### Distance to the site's neighbours, substitution energy and change in volume per atom of antimony-doped crystals

This table gives distance to the site's neighbours, substitution energy and change in volume per atom for 8 antimony-doped crystals. They were computed in SIESTA at the LDA level.

| crystal | crystal structure | defect | mean distance to neighbours (Å) | substitution energy (eV) | change in volume (%) |
|---|---|---|---|---|---|
| CaMg2Bi2 | P-3m1 | Sb-doped, cell of 30 atoms | 3.0130 | -0.380 | -0.5 |
| AlAgTe2 | R-3m | Sb-doped, cell of 28 atoms | 2.8138 | 0.889 | -0.3 |
| Mg4TeSe3 | P-43m | Sb-doped, cell of 32 atoms | 2.7683 | 3.265 | 1.5 |
| Mo2Te3S | P3m1 | Sb-doped, cell of 24 atoms | 2.7176 | 1.977 | 2.2 |
| HfNbS4 | P2/m | Sb-doped, cell of 24 atoms | 2.6236 | 3.020 | 4.2 |
| VW2MoS8 | Pmm2 | Sb-doped, cell of 24 atoms | 2.5516 | 5.858 | 4.0 |
| SnO2 | Cmmm | Sb-doped, +1% biaxial strain in the (110) plane, cell of 24 atoms | 2.0666 | 1.452 | 0.6 |
| GeSn3O8 | Immm | Sb-doped, cell of 24 atoms | 2.0611 | 1.610 | 1.8 |

A larger change in volume per atom is, as a rule, accompanied by a higher substitution energy. Sb-doped Mo2Te3S departs from this pattern relative to Sb-doped Mg4TeSe3. Its change in volume per atom is larger, 2.2 % against 1.5 %, while its substitution energy is lower, 1.977 eV against 3.265 eV. Defect energies are for neutral defects, with atoms exchanged with the pure elements.